Band gaps of crystals of four elements

Below, the band gaps of 10 crystals of four elements are shown. These values were obtained from PBE0 calculations in VASP. For the structures, an earlier relaxation with PBEsol was used. Unlike the other columns, the mean atomic mass is taken from the formula. No calculation is needed for it.

```json
[
  {"crystal": "MgSnPbBr6 (P312)", "mean atomic mass (u)": 92.18, "band gap (eV)": 3.301},
  {"crystal": "Ga2In2SbP3 (Cmm2)", "mean atomic mass (u)": 72.97, "band gap (eV)": 1.466},
  {"crystal": "Sc3GaIn2N6 (P2/m)", "mean atomic mass (u)": 43.19, "band gap (eV)": 3.272},
  {"crystal": "Y2VAsO8 (I-4m2)", "mean atomic mass (u)": 35.97, "band gap (eV)": 5.765},
  {"crystal": "In6SbAs2P3 (P3m1)", "mean atomic mass (u)": 87.79, "band gap (eV)": 0.411},
  {"crystal": "MgCd2TeS2 (P3m1)", "mean atomic mass (u)": 73.47, "band gap (eV)": 1.706},
  {"crystal": "Cs2NaCoF6 (R-3m)", "mean atomic mass (u)": 46.17, "band gap (eV)": 4.675},
  {"crystal": "Ba2ZrTiO6 (Amm2)", "mean atomic mass (u)": 50.97, "band gap (eV)": 4.965},
  {"crystal": "In7SbAs2P4 (Cm)", "mean atomic mass (u)": 85.66, "band gap (eV)": 1.282},
  {"crystal": "Zn5TeSeS3 (C222)", "mean atomic mass (u)": 62.97, "band gap (eV)": 3.108}
]
```

Crystals with a larger band gap mostly have a lower mean atomic mass. This is a tendency, not a strict rule. One exception is MgSnPbBr6 compared with Ga2In2SbP3: MgSnPbBr6 has the larger band gap of the two (3.301 eV against 1.466 eV), yet its mean atomic mass is higher (92.18 u against 72.97 u).